Values of maximum atomic spin moment and gap between filled and empty levels across point defects in crystals that contain nitrogen

What follows are 9 point defects in crystals that contain nitrogen with their maximum atomic spin moment and gap between filled and empty levels. Every value comes from our own PBE+D3(BJ) calculations in GPAW. Before these calculations, all structures had been relaxed with PBE.

<table>
<tr><th>crystal</th><th>crystal structure</th><th>defect</th><th>max. spin moment of an atom (μB)</th><th>gap between filled and empty levels (eV)</th></tr>
<tr><td>Si3Ge3N8</td><td>C2</td><td>N vacancy (site 4 of 4), cell of 27 atoms</td><td>0.14</td><td>0.000</td></tr>
<tr><td>Ga2InN3</td><td>P3m1</td><td>Ga vacancy (site 1 of 4), cell of 35 atoms</td><td>0.26</td><td>0.000</td></tr>
<tr><td>GaN</td><td>zinc blende</td><td>N interstitial, cell of 33 atoms</td><td>0.18</td><td>0.000</td></tr>
<tr><td>Al5GaN6</td><td>Cm</td><td>8.33% C</td><td>0.17</td><td>0.000</td></tr>
<tr><td>AlGa5N6</td><td>P31m</td><td>Ga vacancy (site 2 of 2), cell of 35 atoms</td><td>0.24</td><td>0.105</td></tr>
<tr><td>GaAlN2</td><td>P3m1</td><td>Ga vacancy, cell of 35 atoms</td><td>0.23</td><td>0.222</td></tr>
<tr><td>Si3N4</td><td>P31c</td><td>N vacancy (site 1 of 4), cell of 27 atoms</td><td>0.21</td><td>0.398</td></tr>
<tr><td>Si2GeN4</td><td>Pm</td><td>C-doped, cell of 28 atoms</td><td>0.23</td><td>0.522</td></tr>
<tr><td>NaAgN2O4</td><td>Cm</td><td>25% C</td><td>0.17</td><td>0.625</td></tr>
</table>

We see no clear connection between the gap between filled and empty levels and the maximum atomic spin moment in these crystals. For the 5 entries that contain gallium, the mean gap between filled and empty levels comes to 0.065 eV. For all other entries it is 0.386 eV.